Each row is one of 6 crystals of space group P4/nmm, with its maximum atomic spin moment, density of states near the Fermi level and degree of spin polarisation near the Fermi level as calculated with LAK in VASP 6.6.1. These calculations start from structures relaxed earlier with another method, namely PBEsol.

```
crystal  max. spin moment of an atom (μB)  DOS within 0.2 eV of the Fermi level (states/eV per atom)  degree of spin polarisation (%)
CaMnZn                              3.788                                                       0.52                              3.9
LiFeAs                              2.417                                                       0.49                              5.9
LaCrAsO                             2.696                                                       0.25                             10.3
CaMnSn                              3.969                                                       0.56                             39.5
CaMnPb                              4.120                                                       0.58                             48.7
CoPdGe                              1.176                                                       0.42                             73.4
```

Nothing in the table has a maximum atomic spin moment above that of CaMnPb, 4.120 μB, or below that of CoPdGe, 1.176 μB. On the whole, maximum atomic spin moment and density of states near the Fermi level go up together, in the sense that crystals whose maximum atomic spin moment is larger mostly have a higher density of states near the Fermi level.

One exception is LaCrAsO against LiFeAs: LaCrAsO has the larger maximum atomic spin moment (2.696 μB against 2.417 μB), yet its density of states near the Fermi level is lower, 0.25 states/eV per atom against 0.49 states/eV per atom. The 3 crystals that contain calcium have a mean maximum atomic spin moment of 3.959 μB, and the rest a mean of 2.096 μB.